This brief covers 17 phosphorus-doped crystals that contain antimony. Their change in volume per atom, distance to the site's neighbours and gap between filled and empty levels were calculated with PBEsol, run in VASP.

| crystal | crystal structure | defect | change in volume (%) | mean distance to neighbours (Å) | gap between filled and empty levels (eV) |
|---|---|---|---|---|---|
| Al2GaSb3 | P3m1 | P-doped, cell of 24 atoms | −2.70 | 2.45 | 0.173 |
| Al3SbAs2 | P3m1 | P-doped, cell of 24 atoms | −3.13 | 2.39 | 0.789 |
| Ga2SbAs | P-4m2 | P-doped, cell of 32 atoms | −0.70 | 2.41 | 0.000 |
| Al2SbAs | R3m | P-doped, cell of 28 atoms | −2.70 | 2.39 | 0.723 |
| Sb4Te3Se3 | P-1 | P-doped, cell of 30 atoms | −2.34 | 2.65 | 0.000 |
| K3SbSe4 | R3c | P-doped, cell of 32 atoms | −0.39 | 2.44 | 0.000 |
| KBi2SbO6 | R3 | P-doped, cell of 40 atoms | −3.10 | 1.76 | 2.541 |
| AlGa4Sb5 | Cm | P-doped, cell of 30 atoms | −2.38 | 2.41 | 0.302 |
| SrHfSb2Te2 | Pmm2 | P-doped, −0.75% biaxial strain in the (100) plane, cell of 24 atoms | 0.77 | 3.36 | 0.000 |
| AlSb | zinc blende | P-doped, cell of 32 atoms | −2.25 | 2.43 | 1.051 |
| Na2Mn2SbAs | P4mm | P-doped, cell of 24 atoms | −1.06 | 2.39 | 0.153 |
| InSb | wurtzite | P-doped, cell of 36 atoms | −1.73 | 2.61 | 0.000 |
| InAlSb2 | P3m1 | P-doped, cell of 36 atoms | −1.73 | 2.57 | 0.313 |
| CoSbS | P2_13 | P-doped, cell of 24 atoms | −0.03 | 2.34 | 0.000 |
| Al2Ga3SbAs4 | R3m | P-doped, cell of 30 atoms | −0.79 | 2.40 | 0.000 |
| Na3SbO4 | P-43n | P-doped, cell of 32 atoms | −3.20 | 1.57 | 2.172 |
| B2SbAs | R3m | P-doped, cell of 64 atoms | −0.46 | 2.03 | 0.567 |

On the whole, the change in volume per atom falls as the gap between filled and empty levels rises. Compare P-doped B2SbAs with P-doped Sb4Te3Se3: the gap between filled and empty levels is 0.567 eV against 0.000 eV, so larger for P-doped B2SbAs, while the change in volume per atom of P-doped B2SbAs is larger, −0.46 % against −2.34 %.